## Minimum direct gaps of crystals of three elements

Calculated minimum direct gaps for 9 crystals of three elements (WC, FLEUR). The crystal structures used here come from relaxations done with LDA. Mean atomic mass comes straight from the formula, not from the calculations.

| crystal | mean atomic mass (u) | minimum direct gap (eV) |
|---|---|---|
| AgAuS (Cmcm) | 112.30 | 0.2 |
| AlIn2Sb3 (P3m1) | 103.65 | 0.3 |
| CsTlF3 (Fm-3m) | 78.86 | 2.3 |
| InCuO2 (P6_3/mmc) | 52.59 | 0.9 |
| GaCuO2 (P6_3/mmc) | 41.32 | 1.8 |
| Sc2InN3 (C2/m) | 41.13 | 1.0 |
| Ga3AlN4 (P3m1) | 36.52 | 2.4 |
| ZrTiO4 (I-4m2) | 33.85 | 2.6 |
| ScAl3N4 (P-43m) | 22.74 | 3.7 |

The minimum direct gap broadly runs against the mean atomic mass: a higher mean atomic mass usually comes with a smaller minimum direct gap. CsTlF3 goes against this: its mean atomic mass is higher than that of Sc2InN3 (78.86 u against 41.13 u), yet its minimum direct gap of 2.3 eV is larger than the 1.0 eV of Sc2InN3. ScAl3N4 has the largest minimum direct gap, at 3.7 eV. AgAuS has the smallest, at 0.2 eV.